Here are the calculated Young's modulus and longitudinal speed of sound for 13 crystals that contain titanium, obtained with PET-OMAD-S in UPET 0.3.1. The mean atomic masses are taken from the formulas and were not calculated.

```json
[
  {"crystal": "LiTiAg2", "structure": "Heusler", "Young's modulus (GPa)": 75.1, "longitudinal speed of sound (km/s)": 4.18, "mean atomic mass (u)": 67.6},
  {"crystal": "Ti2TaNbRu4", "structure": "P4/mmm", "Young's modulus (GPa)": 198.6, "longitudinal speed of sound (km/s)": 5.49, "mean atomic mass (u)": 96.7},
  {"crystal": "Ti3NbSi2Ge2", "structure": "Pmmm", "Young's modulus (GPa)": 118.0, "longitudinal speed of sound (km/s)": 5.67, "mean atomic mass (u)": 54.7},
  {"crystal": "Ti2CuRu", "structure": "P4/mmm", "Young's modulus (GPa)": 172.6, "longitudinal speed of sound (km/s)": 5.68, "mean atomic mass (u)": 65.1},
  {"crystal": "TiAlIrRu", "structure": "F-43m", "Young's modulus (GPa)": 315.3, "longitudinal speed of sound (km/s)": 5.90, "mean atomic mass (u)": 92.0},
  {"crystal": "ZrHfTi2Si4Ge4", "structure": "C222", "Young's modulus (GPa)": 211.0, "longitudinal speed of sound (km/s)": 5.95, "mean atomic mass (u)": 64.0},
  {"crystal": "Ti2Ta4WC7", "structure": "Cm", "Young's modulus (GPa)": 409.0, "longitudinal speed of sound (km/s)": 6.43, "mean atomic mass (u)": 77.7},
  {"crystal": "Ti5S4", "structure": "I4/m", "Young's modulus (GPa)": 150.6, "longitudinal speed of sound (km/s)": 6.51, "mean atomic mass (u)": 40.8},
  {"crystal": "Ba2TiSnO6", "structure": "Fm-3m", "Young's modulus (GPa)": 245.2, "longitudinal speed of sound (km/s)": 6.56, "mean atomic mass (u)": 53.7},
  {"crystal": "Ti2Ta2NbC5", "structure": "Imm2", "Young's modulus (GPa)": 399.3, "longitudinal speed of sound (km/s)": 7.08, "mean atomic mass (u)": 61.1},
  {"crystal": "Ti2Nb2CN3", "structure": "P4mm", "Young's modulus (GPa)": 403.2, "longitudinal speed of sound (km/s)": 8.45, "mean atomic mass (u)": 41.9},
  {"crystal": "Ti4NbN5", "structure": "R-3m", "Young's modulus (GPa)": 393.9, "longitudinal speed of sound (km/s)": 8.88, "mean atomic mass (u)": 35.4},
  {"crystal": "TiAlN2", "structure": "P-4m2", "Young's modulus (GPa)": 210.7, "longitudinal speed of sound (km/s)": 8.91, "mean atomic mass (u)": 25.7}
]
```

The longitudinal speed of sound is highest for TiAlN2 (8.91 km/s) and lowest for LiTiAg2 (4.18 km/s). There is a tendency for the longitudinal speed of sound to be lower in crystals whose mean atomic mass is higher. An exception is Ti2Ta4WC7: its mean atomic mass is higher than that of Ti3NbSi2Ge2 (77.7 u against 54.7 u), yet its longitudinal speed of sound is higher (6.43 km/s against 5.67 km/s). Averaged over the 3 crystals that contain nitrogen, the longitudinal speed of sound is 8.75 km/s, against 5.95 km/s for the rest.